Crystals with the antifluorite structure: lattice parameter a, elastic constant C11 and shear modulus

The table below lists the calculated lattice parameter a, elastic constant C11 and shear modulus of 12 crystals with the antifluorite structure. All values were obtained with CHGNet 0.3.0 in the chgnet package.

```
crystal	a (Å)	C11 (GPa)	shear modulus (GPa)
Mg2Ni	6.130	84.83	16.29
Mg2Ge	6.424	87.40	15.41
Mg2Cu	6.238	64.10	11.74
Mg2Pd	6.347	62.86	10.61
Mg2Si	6.362	71.93	7.94
Rb2Se	8.104	29.72	7.30
Al2Au	6.056	113.21	4.81
Rb2S	7.818	24.46	4.47
Mg2Sn	6.813	44.17	4.13
Ga2Au	6.210	74.60	3.82
Rb2Te	8.604	15.17	3.14
Mg2Pb	6.944	32.11	0.84
```

- The elastic constant C11 ranges from 15.17 GPa for Rb2Te to 113.21 GPa for Al2Au.
- As a rule, though not without exceptions, the elastic constant C11 falls as the lattice parameter a rises.
- The trend fails for Mg2Ge against Mg2Cu: Mg2Ge leads in lattice parameter a (6.424 Å against 6.238 Å), but its elastic constant C11 is higher (87.40 GPa against 64.10 GPa).
- The elastic constant C11 shows no uniform trend in the series Mg2Si 71.93 GPa, Mg2Ge 87.40 GPa, Mg2Sn 44.17 GPa, Mg2Pb 32.11 GPa, even though only one element descends through its group.
- Separating out the 3 crystals that contain rubidium gives an average elastic constant C11 of 23.12 GPa for this group and 70.58 GPa for all others.